**Calculated minimum optical phonon frequency, bulk modulus and Young's modulus of crystals that contain carbon**

The minimum optical phonon frequency, bulk modulus and Young's modulus of 13 crystals that contain carbon were computed with UPET 0.3.1, using PET-OMAD-S, and are shown in the following table. The mean atomic mass is given by the formula of each crystal and was not computed.

```
crystal   structure  min. optical phonon at Γ (cm⁻¹)  bulk modulus (GPa)  Young's modulus (GPa)  mean atomic mass (u)
NbW2CN2          C2                            196.8               352.1                 515.12                    83
ZrV3C4        Pm-3m                            161.9               273.3                 421.07                    37
Si4SnC5        Imm2                            144.2               193.2                 343.64                    29
Zr3MoC4        C2/m                            134.8               237.2                 376.45                    52
HfV2CN2        P3m1                            129.7               274.1                 402.60                    53
HfTa3C4       Pm-3m                            119.3               289.7                 407.87                    96
Mo6C5          C2/m                            115.5               313.4                 389.65                    58
Ta6CN2         P312                            103.1               264.0                 342.68                   125
TaNbWC3        I4mm                             77.3               311.4                 373.18                    82
YMg2AsC        P4mm                             67.3                75.0                 127.52                    45
TiRuWC        P-6m2                             44.5               261.8                 249.57                    86
Sn9C             Cm                             27.6                48.0                  46.49                   108
Sr2CuCBr     P4/mmm                             20.6                51.3                  54.59                    66
```

Crystals with a higher Young's modulus mostly have a higher minimum optical phonon frequency as well. One exception is HfTa3C4. Its Young's modulus is higher than that of Si4SnC5 (407.87 GPa against 343.64 GPa), and still its minimum optical phonon frequency, at 119.3 cm⁻¹, is lower than that of Si4SnC5, at 144.2 cm⁻¹.

The mean Young's modulus is 420.13 GPa for the 3 crystals that contain nitrogen and 279.00 GPa for all others. Of the crystals in the table, NbW2CN2 has the highest Young's modulus (515.12 GPa) and Sn9C the lowest (46.49 GPa).